Band gaps of 11 crystals of space group R32 that contain oxygen, from LDA calculations in GPAW. Before these calculations, all structures were relaxed with PBEsol. The mean atomic mass is not calculated but taken from the formula.

| crystal | band gap (eV) | mean atomic mass (u) |
|---|---|---|
| Lu2YTiO6 | 0.0 | 58.27 |
| AlBiO3 | 1.2 | 56.79 |
| NaLiTa2O6 | 2.9 | 48.78 |
| BaHfAl2O6 | 3.1 | 46.58 |
| MgSnO3 | 2.3 | 38.20 |
| AlInO3 | 2.5 | 37.96 |
| BaZrAl2O6 | 3.0 | 37.85 |
| GeO2 | 3.2 | 34.88 |
| BaTiAl2O6 | 1.6 | 33.52 |
| YScAl2O6 | 4.0 | 28.38 |
| SiO2 | 5.5 | 20.03 |

Where band gap is larger, mean atomic mass is mostly lower. For BaHfAl2O6 the band gap is larger than for BaTiAl2O6 (3.1 eV, 1.6 eV), but the mean atomic mass is higher (46.58 u, 33.52 u).